For this exercise we computed the band gap and mean nearest-neighbour distance of 7 crystals that contain aluminium with LDA, using SIESTA, and collected the results in the following table.

```
crystal            band gap (eV)  mean nearest-neighbour distance (Å)
AlGaTeSe2 (R3m)             0.00                               2.5971
Al2Os (I4/mmm)              0.25                               2.5898
Al3Cu2Ru (P4/mmm)           0.00                               2.5348
Al6NiCu4Ru (P2/m)           0.00                               2.4600
Al4GaAs5 (Imm2)             1.40                               2.4439
AlInO3 (C2/m)               2.07                               1.9143
AlF3 (ReO3 type)            7.64                               1.7832
```

There is a general tendency in the table for the band gap to decrease as the mean nearest-neighbour distance increases. You can see an exception in Al2Os and Al6NiCu4Ru: Al2Os has the larger mean nearest-neighbour distance of the two, 2.5898 Å compared with 2.4600 Å, and still its band gap (0.25 eV) is larger than that of Al6NiCu4Ru (0.00 eV). The mean nearest-neighbour distance ranges from 1.7832 Å for AlF3 up to 2.5971 Å for AlGaTeSe2. The band gaps from LDA are usually smaller than measured band gaps.